Computed transverse speed of sound and formation energy of crystals of space group P4/mmm that contain phosphorus

The values of transverse speed of sound and formation energy shown here for 13 crystals of space group P4/mmm that contain phosphorus come from MACE-MPA-0 calculations carried out in MACE. The mean atomic mass depends only on the formula, so it is not an outcome of the calculations.

| crystal | mean atomic mass (u) | transverse speed of sound (km/s) | formation energy (eV/atom) |
|---|---|---|---|
| Sc2PCl3 | 38 | 3.477 | −1.6854 |
| GaPd5P | 90 | 2.405 | −0.5608 |
| YPbPO | 86 | 2.352 | −1.2880 |
| CaMgV2P4 | 36 | 3.522 | −0.3423 |
| RbMg4As2P | 45 | 2.208 | −0.6218 |
| NbP4 | 43 | 3.863 | −0.3186 |
| Sc2PI3 | 84 | 2.326 | −0.9422 |
| CaMnPBr | 51 | 2.870 | −0.7132 |
| SrCo2AsP | 62 | 2.465 | −0.7359 |
| Sc2PBr3 | 60 | 2.856 | −1.4040 |
| Ca4AsPO | 40 | 3.605 | −1.7306 |
| CaMgZr2P4 | 46 | 3.718 | −0.9855 |
| GaAu5P | 155 | 0.707 | 0.0525 |

The transverse speed of sound ranges from 0.707 km/s for GaAu5P up to 3.863 km/s for NbP4. Broadly speaking, crystals whose mean atomic mass is higher mostly have a lower transverse speed of sound. Comparing SrCo2AsP and RbMg4As2P shows an exception. The mean atomic mass is higher for SrCo2AsP (62 u) than for RbMg4As2P (45 u). The transverse speed of sound, however, is higher for SrCo2AsP (2.465 km/s) than for RbMg4As2P (2.208 km/s).